**A table of change in volume per atom and density of states near the Fermi level for point defects in crystals that contain selenium**

All of the numbers in the following table come from calculations with PBE+D3(BJ), run in VASP 6.6.1. They give the change in volume per atom and density of states near the Fermi level of 14 point defects in crystals that contain selenium.

| crystal | crystal structure | defect | change in volume (%) | DOS within 0.4 eV of the Fermi level (states/eV per atom) |
|---|---|---|---|---|
| TiMoSe4 | P-6m2 | 25% As | −1.41 | 0.66 |
| HfTaSe4 | P-6m2 | Br-doped, cell of 24 atoms | 0.28 | 0.55 |
| PdTeSe | P3m1 | S-doped, cell of 36 atoms | −0.59 | 0.47 |
| TiSeS | P-3m1 | 12.5% Bi | 1.33 | 0.42 |
| HfTiTe2Se2 | P2/m | Br-doped, cell of 24 atoms | 1.45 | 0.36 |
| Pt2TeSeS2 | Pm | I-doped, cell of 24 atoms | 1.43 | 0.31 |
| TaWSe2S2 | P3m1 | 25% Sb | 0.72 | 0.30 |
| Pt2Te2SeS | Pm | 25% As | 0.56 | 0.30 |
| TaW2MoSe8 | P3m1 | 25% Bi | 3.50 | 0.28 |
| PtSeS | P-3m1 | Bi-doped, cell of 24 atoms | 3.73 | 0.26 |
| PtSnSe3S | P3m1 | As-doped, cell of 24 atoms | −1.47 | 0.20 |
| Zr2Pt3Se8S2 | P-3m1 | P-doped, cell of 45 atoms | −1.18 | 0.19 |
| GaSbTeSe2 | R3m | Bi-doped, cell of 35 atoms | 0.58 | 0.19 |
| MgSe3N | R-3 | 12.5% O | 0.74 | 0.19 |

Of all the crystals listed, Bi-doped PtSeS has the largest change in volume per atom (3.73 %) and As-doped PtSnSe3S the smallest (−1.47 %). Knowing the density of states near the Fermi level of a crystal in this table does not tell us much about its change in volume per atom, since the two show no clear relation here.